The density, volume per atom and band gap of 16 crystals that contain strontium are shown below. They were computed with Quantum ESPRESSO 7.5 at the LDA level. The mean atomic mass depends only on the formula. The calculations do not affect it.

| crystal | structure | density (g/cm³) | mean atomic mass (u) | volume per atom (Å³) | band gap (eV) |
|---|---|---|---|---|---|
| SrSn3Te4 | Pm-3m | 6.289 | 119.3 | 31.492 | 0.0 |
| BaSrTa2O6 | P4/mmm | 8.755 | 68.3 | 12.952 | 0.0 |
| SrPd2Si2 | I4/mmm | 6.716 | 71.3 | 17.634 | 0.0 |
| SrCaO2 | P4/mmm | 4.486 | 39.9 | 14.778 | 3.1 |
| Sr2CuBrO2 | R-3m | 4.657 | 58.4 | 20.840 | 2.5 |
| Sr2CrMoO6 | P4/mmm | 6.106 | 41.9 | 11.399 | 0.0 |
| Sr2TiNbO6 | P4/mmm | 5.651 | 41.2 | 12.108 | 0.0 |
| SrIn2H2 | P-3m1 | 5.922 | 63.9 | 17.906 | 0.0 |
| SrAu2S4 | I4_1/a | 6.791 | 87.1 | 21.300 | 0.8 |
| SrRhAs | P6_3/mmc | 6.711 | 88.5 | 21.893 | 0.0 |
| Sr2TiPtO6 | I4/m | 7.357 | 51.4 | 11.605 | 1.1 |
| BaSrZrTiO6 | Pmmm | 5.901 | 46.0 | 12.944 | 2.3 |
| Sr2H2BrCl | P4mm | 4.269 | 48.8 | 18.969 | 3.4 |
| SrB6 | Pm-3m | 3.570 | 21.8 | 10.131 | 0.0 |
| Sr2MnMoO6 | P4/mmm | 6.160 | 42.2 | 11.380 | 0.0 |
| Sr2MgWO6 | I4/m | 6.703 | 47.9 | 11.875 | 3.1 |

Crystals with a higher mean atomic mass mostly have a larger volume per atom as well. Sr2TiPtO6 goes against this tendency when set beside SrCaO2. Its mean atomic mass is higher (51.4 u against 39.9 u). Its volume per atom is smaller (11.605 Å³ against 14.778 Å³). The band gaps from LDA are usually smaller than the measured ones.